Crystals of space group P-3m1 that contain nitrogen: formation energy and lattice parameter a

This table holds calculated formation energy and lattice parameter a for 6 crystals of space group P-3m1 that contain nitrogen. The method is optB88-vdW, the program SIESTA.

| crystal | formation energy (eV/atom) | a (Å) |
|---|---|---|
| Sc2InN3 | -1.580 | 3.257 |
| Y2InN3 | -1.483 | 3.460 |
| Al2InN3 | -0.942 | 3.047 |
| TaMo3N4 | -0.922 | 2.882 |
| WMo3N4 | -0.728 | 2.868 |
| WMoN2 | -0.687 | 2.867 |

- The lattice parameter a ranges from 2.867 Å for WMoN2 to 3.460 Å for Y2InN3.
- The formation energy mostly falls as the lattice parameter a rises: a larger lattice parameter a tends to mean a lower formation energy.
- Compare Y2InN3 with Sc2InN3: lattice parameter a 3.460 Å against 3.257 Å, formation energy -1.483 eV/atom against -1.580 eV/atom. The lattice parameter a of Y2InN3 is larger, and still its formation energy is higher.
- For the 3 crystals that contain indium, the mean lattice parameter a is 3.255 Å. For the rest it is 2.872 Å.